Table of band gap and effective hole mass for crystals that contain tungsten

The table below lists 6 crystals that contain tungsten. For each crystal it gives the band gap and effective hole mass. All values were calculated with LDA in SIESTA. The structures used here were not relaxed with the same method. They were relaxed beforehand with rVV10.

```
crystal   structure  band gap (eV)  hole mass (mₑ)
WMo3Se12         Pm           0.31           0.430
WMoTe4         C2/m           0.77           1.314
WMo3Te8        Pmm2           0.73           1.336
WMo3S12          Pm           0.59           1.044
WMo3Te8        Imm2           0.72           1.355
WMo3O12          Pm           1.29           1.734
```

The band gap is largest for WMo3O12. Its value is 1.29 eV. The band gap is smallest for WMo3Se12. Its value is 0.31 eV. The band gap and the effective hole mass tend to move together. Where the band gap is larger, the effective hole mass is usually larger too. A few crystals may not follow this.

Be careful with this trend. For WMoTe4, the band gap is 0.77 eV and the effective hole mass is 1.314 mₑ. For WMo3Te8 (Imm2), the band gap is 0.72 eV and the effective hole mass is 1.355 mₑ. Here the larger band gap comes with an effective hole mass that is smaller. Follow the band gap along WMo3O12 1.29 eV, WMo3S12 0.59 eV, WMo3Se12 0.31 eV. It decreases each time the changing element moves one row down its group.